The table lists the maximum gap near the Fermi level and maximum atomic spin moment of 9 point defects in crystals that contain selenium, calculated with r2SCAN+D3(BJ) in the unnamed code. Geometries come from a separate, earlier relaxation with r2SCAN.

```
crystal     crystal structure                                              defect  max. gap near the Fermi level (eV)  max. spin moment of an atom (μB)
CdSe                 wurtzite                          Sn-doped, cell of 36 atoms                                 0.3                               0.5
In4SeS5                    C2                          Cd-doped, cell of 40 atoms                                 0.8                               0.1
GeSnSeS3                   P1                          Br-doped, cell of 36 atoms                                 0.8                               0.2
Zn4CdTe4Se               Imm2                          Sb-doped, cell of 50 atoms                                 0.8                               0.3
VSeO4                  P2_1/c  O vacancy (next to 1 Se and 2 V), cell of 47 atoms                                 0.9                               0.7
Mg2ZnSe2S               I-4m2                                            11.1% As                                 0.9                               0.3
CaSeO4                 I4_1/a                           H-doped, cell of 24 atoms                                 1.6                               0.4
Zn4SeS3                 P-43m                          Ga-doped, cell of 32 atoms                                 1.7                               0.2
MgSe                rock salt                          Sb-doped, cell of 54 atoms                                 2.4                               0.3
```

At the top of the maximum gap near the Fermi level scale stands Sb-doped MgSe with 2.4 eV, at the bottom Sn-doped CdSe with 0.3 eV. Across the table, the maximum gap near the Fermi level varies without evident dependence on the maximum atomic spin moment.